Band gaps of crystals of two elements

Calculated band gaps of 14 crystals of two elements are given below. Method: HSE06@PBE. Program: GPAW. Structures: relaxed with r2SCAN prior to these calculations. Mean atomic masses are taken from the formulas, not from the calculations.

| crystal | structure | mean atomic mass (u) | band gap (eV) |
|---|---|---|---|
| Sr2Ge | Pnma | 82.62 | 0.848 |
| BN | wurtzite | 12.41 | 6.583 |
| ZnO | wurtzite | 40.69 | 2.564 |
| PbF2 | Pnma | 81.73 | 5.528 |
| CsBr | CsCl type | 106.41 | 5.526 |
| Cs3Sb | P6_3/mmc | 130.12 | 0.568 |
| CsI | rock salt | 129.91 | 4.812 |
| RuS2 | Pa-3 | 55.06 | 1.686 |
| Sb2O3 | P-3m1 | 58.30 | 1.245 |
| GeC5 | P3m1 | 22.11 | 1.940 |
| Ba3P4 | Fdd2 | 76.56 | 1.073 |
| PbBr2 | P4_2/mnm | 122.34 | 3.234 |
| Ag2S | Cmcm | 82.60 | 2.213 |
| HfO2 | I4_1/amd | 70.16 | 6.282 |

Sorting by band gap gives no clear pattern in mean atomic mass. Band gap ranges from 0.568 eV for Cs3Sb to 6.583 eV for BN.